Mean nearest-neighbour distance, density, formation energy and maximum zone-centre phonon frequency without LO shift of crystals that contain potassium

Listed here are 12 crystals that contain potassium with their mean nearest-neighbour distance, density, formation energy and maximum zone-centre phonon frequency without LO shift, as calculated with PBE in VASP. I cannot tell from these calculations whether every one of these crystals can be made. Some are known only on paper.

| crystal | structure | mean nearest-neighbour distance (Å) | density (g/cm³) | formation energy (eV/atom) | max. phonon at Γ, no LO shift (cm⁻¹) |
|---|---|---|---|---|---|
| KLiTaNbO6 | C2 | 2.0453 | 4.8 | -2.59 | 748.96 |
| K3BrCl2 | P-6m2 | 3.2336 | 2.2 | -1.89 | 180.50 |
| K2Mg2SbP | P3m1 | 2.9263 | 2.2 | -0.39 | 304.56 |
| K3Au3Sb2 | R-3m | 3.0690 | 6.2 | -0.47 | 179.71 |
| K2NaCl3 | P-3m1 | 3.0438 | 2.0 | -1.92 | 194.78 |
| KTaO3 | Cmcm | 2.0440 | 4.3 | -2.49 | 874.90 |
| KNbO3 | Amm2 | 2.0766 | 4.5 | -2.56 | 604.86 |
| K6IBrO2 | P4/mmm | 2.8774 | 2.6 | -1.33 | 297.03 |
| KCo2Hg9 | P6/mmm | 2.8739 | 10.8 | 0.15 | 192.31 |
| KLaTi2O6 | Pmm2 | 2.0663 | 5.0 | -3.07 | 707.66 |
| KLaTeS | R3m | 3.1234 | 4.1 | -1.68 | 197.15 |
| KBH4 | F-43m | 1.4962 | 1.2 | -0.39 | 2344.21 |

A higher maximum zone-centre phonon frequency without LO shift mostly goes with a smaller mean nearest-neighbour distance in this table. Compare K2Mg2SbP and KCo2Hg9. Although the maximum zone-centre phonon frequency without LO shift of K2Mg2SbP (304.56 cm⁻¹) is higher than that of KCo2Hg9 (192.31 cm⁻¹), the mean nearest-neighbour distance of K2Mg2SbP (2.9263 Å) is larger than that of KCo2Hg9 (2.8739 Å). The highest maximum zone-centre phonon frequency without LO shift in the table belongs to KBH4 (2344.21 cm⁻¹), the lowest to K3Au3Sb2 (179.71 cm⁻¹).